For 9 crystals that contain carbon, the table reports the elastic constant C11, volume per atom and transverse speed of sound. These are calculated values: UPET 0.3.1 was used with PET-OMat-S throughout.

```
crystal,structure,C11 (GPa),volume per atom (Å³),transverse speed of sound (km/s)
MoSi3C4,P3m1,382.6,11.053,5.1
Ti2NbCN2,I4/mmm,474.2,10.314,5.0
AlMo4C3,P6_3/mmc,358.0,12.020,3.9
Ru3GaC,Pm-3m,487.4,12.982,3.7
Sc3PbC,Pm-3m,208.8,19.002,3.5
SiGe3C,R3m,143.4,18.298,3.3
TaC,WC type,469.3,11.613,3.0
In2CS,P3m1,123.8,21.449,2.5
Cu4Se3C4SN4,R3m,51.0,19.474,2.2
```

There is a tendency, with some exceptions, for the elastic constant C11 to be lower in crystals where the volume per atom is larger. Ru3GaC and MoSi3C4 go against this tendency. The volume per atom of Ru3GaC (12.982 Å³) is larger than that of MoSi3C4 (11.053 Å³), yet its elastic constant C11 (487.4 GPa) is higher than the elastic constant C11 of MoSi3C4 (382.6 GPa). In2CS has the largest volume per atom in this set, 21.449 Å³, while Ti2NbCN2 has the smallest, 10.314 Å³.